**Young's modulus and volume per atom of crystals of space group P4/mmm**

This table lists the Young's modulus and volume per atom of 16 crystals of space group P4/mmm. We calculate all values with PBE+D3 in CP2K 2026.2.

| crystal | Young's modulus (GPa) | volume per atom (Å³) |
|---|---|---|
| GaAlN2 | 439.5 | 9.02 |
| MgCdO2 | 172.2 | 11.97 |
| GaAlAs2 | 61.1 | 18.80 |
| Mg3ZnSe2S2 | 124.7 | 19.03 |
| K4HF3 | 35.6 | 19.85 |
| LiAgBrCl | 36.3 | 21.26 |
| CaLi4Se2I2 | 31.0 | 26.04 |
| Li4PbSe2I2 | 29.6 | 27.38 |
| SrLi4Se2I2 | 29.7 | 27.50 |
| NaLaPI | 68.8 | 29.43 |
| BaLi4Se2I2 | 26.3 | 29.55 |
| Te | 29.2 | 32.05 |
| K2IBr | 16.8 | 37.06 |
| K4HI3 | 15.1 | 40.69 |
| Rb2IBr | 17.5 | 41.38 |
| Cs2IBr | 17.3 | 47.32 |

The volume per atom ranges from 9.02 Å³ for GaAlN2 to 47.32 Å³ for Cs2IBr. The Young's modulus and the volume per atom tend to move in opposite directions: a higher Young's modulus usually comes with a smaller volume per atom. The tendency does not hold for NaLaPI and K4HF3. Although NaLaPI has a higher Young's modulus (68.8 GPa, against 35.6 GPa for K4HF3), its volume per atom of 29.43 Å³ is larger than the 19.85 Å³ of K4HF3. One more exception comes from Rb2IBr and K2IBr. Although Rb2IBr has the higher Young's modulus, 17.5 GPa compared with 16.8 GPa, its volume per atom of 41.38 Å³ is larger than the 37.06 Å³ of K2IBr. The volume per atom climbs at each step of the series CaLi4Se2I2 26.04 Å³, SrLi4Se2I2 27.50 Å³, BaLi4Se2I2 29.55 Å³, in which one element descends its group.